The table below gives formation energy, mean nearest-neighbour distance and density for 19 crystals that contain molybdenum, calculated with AM05 using SIESTA. Unlike the other columns, the mean atomic mass does not come from the calculations but from the formula of each crystal.

| crystal | structure | formation energy (eV/atom) | mean nearest-neighbour distance (Å) | mean atomic mass (u) | density (g/cm³) |
|---|---|---|---|---|---|
| KMoO4 | I4_1/a | -1.69 | 1.947 | 33 | 3.290 |
| Cr2MoO9 | P-3m1 | -1.49 | 1.805 | 29 | 3.902 |
| Zr2TiMoSi8 | P2 | -0.66 | 2.547 | 46 | 5.175 |
| Ti3Mo3Si5 | Cm | -0.40 | 2.439 | 52 | 5.819 |
| Sr2NiMoO6 | Fm-3m | -2.30 | 2.096 | 43 | 5.879 |
| ZrHfTiMoSi8 | P2 | -0.65 | 2.544 | 53 | 6.043 |
| W2MoO9 | P-3m1 | -2.05 | 1.902 | 51 | 6.096 |
| Ti3Mo3Si2C4 | P3m1 | -0.57 | 2.193 | 45 | 6.343 |
| TiVMoN3 | Imm2 | -1.25 | 2.059 | 39 | 7.074 |
| TiNbMo2N4 | Pmmm | -1.02 | 2.126 | 49 | 8.116 |
| Mo5As4 | I4/m | -0.28 | 2.522 | 87 | 8.647 |
| NbMoN2 | P3m1 | -1.02 | 2.182 | 54 | 8.822 |
| ZrMo5N6 | C2/m | -0.72 | 2.124 | 55 | 8.870 |
| TiCu6Mo | Pmm2 | 0.09 | 2.501 | 66 | 8.902 |
| TiMo7 | P2/m | -0.08 | 2.699 | 90 | 9.728 |
| NbMo3 | P2/m | -0.07 | 2.728 | 95 | 9.991 |
| TaMo3 | P2/m | -0.10 | 2.727 | 117 | 12.288 |
| TaMo | CsCl type | -0.19 | 2.769 | 138 | 14.065 |
| WMo | CsCl type | -0.01 | 2.723 | 140 | 14.945 |

Across the table, a higher density tends to go with a higher mean atomic mass. TiVMoN3 and Ti3Mo3Si5 are an example where the tendency fails: the density of TiVMoN3 is higher (7.074 g/cm³ against 5.819 g/cm³), and still its mean atomic mass, 39 u, is lower than the 52 u found for Ti3Mo3Si5. Ti3Mo3Si5 has the heavier atoms, yet it is less dense than TiVMoN3. The reason is that its atoms take up more room: 14.8 Å³ per atom against 9.3 Å³. WMo has the highest density in the table, at 14.945 g/cm³. The lowest density belongs to KMoO4, at 3.290 g/cm³.